This table gives calculated net spin moment per atom and mean nearest-neighbour distance of 6 crystals of four elements. The calculations were done with r2SCAN in VASP. Mean atomic mass follows from the formula alone and is not a result of the calculations.

| crystal | structure | net moment per atom (μB) | mean atomic mass (u) | mean nearest-neighbour distance (Å) |
|---|---|---|---|---|
| Sc2FeRuO6 | C2/m | 0.58 | 34.3 | 1.9560 |
| Ba2LaRuO6 | R-3 | 0.30 | 61.1 | 2.1650 |
| Sr2RuSnO6 | Fm-3m | 0.20 | 49.1 | 2.1574 |
| LiVPO5 | Aem2 | 0.12 | 21.1 | 1.6164 |
| LaTiAl2O6 | Imm2 | 0.10 | 33.7 | 1.9443 |
| MgCuMo2O8 | P2 | 0.08 | 34.0 | 1.8536 |

No crystal in the table exceeds the net spin moment per atom of Sc2FeRuO6, 0.58 μB, and none falls below that of MgCuMo2O8, 0.08 μB. A larger mean nearest-neighbour distance tends to come with a larger net spin moment per atom. Compare Ba2LaRuO6 and Sc2FeRuO6. With 2.1650 Å, the mean nearest-neighbour distance of Ba2LaRuO6 is larger than the 1.9560 Å of Sc2FeRuO6, yet its net spin moment per atom, 0.30 μB, is smaller than 0.58 μB. For Sc2FeRuO6 the mean nearest-neighbour distance is 1.9560 Å, for LaTiAl2O6 it is 1.9443 Å, almost the same. The net spin moment per atom, by contrast, is 0.58 μB for Sc2FeRuO6 and 0.10 μB for LaTiAl2O6. Splitting the table by whether the crystals contain ruthenium gives a mean net spin moment per atom of 0.36 μB for those 3 and 0.10 μB for the others.

Not every crystal here is known to exist outside calculations, and this kind of calculation does not show which ones can be made.